Given below are defect formation energy, density of states near the Fermi level, outward shift of the neighbours and maximum shift of a host atom of 6 point defects in crystals that contain nickel, as calculated with PBEsol using the unnamed plane-wave code.

| crystal | crystal structure | defect | defect formation energy (eV) | DOS within 0.4 eV of the Fermi level (states/eV per atom) | mean outward shift of neighbours (Å) | max. shift of a host atom (Å) |
|---|---|---|---|---|---|---|
| Ni3Pd2PtSi3 | Amm2 | Pd vacancy, cell of 35 atoms | 1.8 | 0.3 | −0.02 | 0.140 |
| Ni5Pt2IrSi8 | Pm | Pt vacancy (next to 1 Ir, 2 Ni, 1 Pt and 6 Si), cell of 31 atoms | 2.3 | 0.3 | −0.07 | 0.203 |
| AlNi | CsCl type | Ni-on-Al antisite, cell of 32 atoms | −0.3 | 0.5 | 0.01 | 0.057 |
| Ni2AsP | C2/m | Ni vacancy (next to 2 As, 2 Ni and 4 P), cell of 31 atoms | 1.0 | 0.5 | −0.06 | 0.265 |
| MnAl2Ni | P4/mmm | Mn-on-Ni antisite, cell of 32 atoms | 1.1 | 0.6 | 0.04 | 0.038 |
| CoNiPd | P3m1 | Ni vacancy, cell of 26 atoms | 1.8 | 1.2 | −0.01 | 0.044 |

A tendency is seen: as the outward shift of the neighbours rises, the maximum shift of a host atom mostly falls. Compare the Ni-on-Al antisite in AlNi (outward shift of the neighbours 0.01 Å, maximum shift of a host atom 0.057 Å) with the Ni vacancy in CoNiPd (outward shift of the neighbours −0.01 Å, maximum shift of a host atom 0.044 Å). The Ni-on-Al antisite in AlNi has the larger outward shift of the neighbours, yet the larger maximum shift of a host atom. The largest outward shift of the neighbours is found for the Mn-on-Ni antisite in MnAl2Ni (0.04 Å), the smallest for the Pt vacancy in Ni5Pt2IrSi8 (−0.07 Å). All defects are taken as neutral, with energies referred to exchange of atoms with the pure elements.